For a first look at crystals that contain germanium, the table shows the band gaps of 8 of them, as calculated with r2SCAN in VASP. Keep in mind that the structures were first relaxed with PBEsol, and only then were the values calculated with another method. One column is different from the rest: the mean atomic mass follows from the formula and is not a calculated result.

| crystal | structure | band gap (eV) | mean atomic mass (u) |
|---|---|---|---|
| MgZnGe2O6 | C2/c | 3.12 | 33.1 |
| Hf2SiGeO8 | C2 | 5.19 | 48.8 |
| Co2Ni2Si3Ge | Pm | 0.00 | 49.0 |
| SiGe | Pmma | 0.59 | 50.4 |
| SiGe | Cc | 0.74 | 50.4 |
| Pd2SiGe | Pmc2_1 | 0.00 | 78.4 |
| TaSiGe | P3_212 | 0.00 | 93.9 |
| HfPd4Ge | P-6m2 | 0.00 | 112.8 |

The mean atomic mass is almost equal for Hf2SiGeO8 (48.8 u) and Co2Ni2Si3Ge (49.0 u). Their band gap, however, differs clearly, with 5.19 eV for Hf2SiGeO8 and 0.00 eV for Co2Ni2Si3Ge. There is a tendency here: a higher mean atomic mass usually goes along with a smaller band gap. SiGe (Pmma) and Co2Ni2Si3Ge go against this. With 50.4 u, SiGe (Pmma) has the higher mean atomic mass (for Co2Ni2Si3Ge it is 49.0 u), but the band gap of SiGe (Pmma), 0.59 eV, is larger than that of Co2Ni2Si3Ge, 0.00 eV. A word of caution: whether all of these crystals can be made is not something these calculations can show. Some of them are only on paper.